Below are 14 crystals that contain copper with their density of states near the Fermi level, Fermi velocity and volume per atom. Each value was computed in GPAW 26.7.0 at the r2SCAN+D3(BJ) level.

| crystal | structure | DOS within 0.2 eV of the Fermi level (states/eV per atom) | mean Fermi velocity (×10⁵ m/s) | volume per atom (Å³) |
|---|---|---|---|---|
| InCu2Au | F-43m | 0.3 | 13.51 | 15.3 |
| Li2CuAs | Heusler | 0.3 | 5.58 | 12.9 |
| MgCu | CsCl type | 0.3 | 12.07 | 14.8 |
| CuTe | Pmmn | 0.3 | 7.58 | 22.4 |
| CuSe | Pmmn | 0.4 | 5.30 | 17.9 |
| CuTe | rock salt | 0.5 | 9.77 | 19.9 |
| CuS | rock salt | 0.5 | 7.80 | 14.2 |
| CuS2 | R-3m | 0.6 | 5.50 | 16.0 |
| CuSe | P4/nmm | 0.7 | 4.66 | 18.7 |
| CuS | wurtzite | 0.7 | 4.51 | 17.0 |
| CuS | zinc blende | 0.8 | 5.12 | 17.1 |
| CuO2 | R-3m | 0.9 | 2.25 | 9.7 |
| CuCl2 | CdI2 type | 1.2 | 1.24 | 19.7 |
| CuCl2 | fluorite | 1.5 | 1.81 | 18.9 |

- The volume per atom is largest for CuTe (Pmmn) and smallest for CuO2. The two values are 22.4 Å³ and 9.7 Å³.
- Sorting by volume per atom does not sort the Fermi velocity in any clear way.
- Volume per atom: 19.9 Å³ for CuTe (rock salt), 19.7 Å³ for CuCl2 (CdI2 type). Fermi velocity: 9.77 ×10⁵ m/s and 1.24 ×10⁵ m/s. Close in the first, clearly apart in the second.